For 12 crystals of three elements, the table gives the density and volume per atom as PBEsol calculations in VASP yield them. The mean atomic mass does not come from the calculations but follows directly from the formula.

| crystal | structure | density (g/cm³) | volume per atom (Å³) | mean atomic mass (u) |
|---|---|---|---|---|
| Y3SeS2 | Immm | 5.3 | 21.24 | 68 |
| NbCoSi | P-62m | 7.6 | 13.10 | 60 |
| TaAl2Co | P4/mmm | 8.7 | 14.06 | 73 |
| Al3In2N5 | R-3m | 6.3 | 9.99 | 38 |
| Ti5Al10Rh | P4mm | 4.1 | 15.33 | 38 |
| Mg3ZnO4 | P4/mmm | 4.4 | 9.45 | 25 |
| Pt4GeTe5 | R-3m | 11.5 | 21.51 | 149 |
| Li3NbO4 | I-42m | 3.3 | 11.31 | 22 |
| LiAgTe | P4/nmm | 6.7 | 20.14 | 81 |
| AlP3N4 | P-43m | 3.3 | 11.22 | 22 |
| NbMo3N4 | P-6m2 | 9.0 | 10.02 | 55 |
| MgHg2Se3 | Immm | 8.2 | 22.33 | 110 |

As a rule, the crystals with the higher mean atomic mass also show the higher density. One exception involves LiAgTe and NbMo3N4. Although LiAgTe has the higher mean atomic mass, with 81 u against 55 u, its density of 6.7 g/cm³ is lower than that of NbMo3N4, 9.0 g/cm³. The volume per atom explains why LiAgTe is less dense than NbMo3N4 although its atoms are heavier: 20.14 Å³ for LiAgTe, against 10.02 Å³ for NbMo3N4.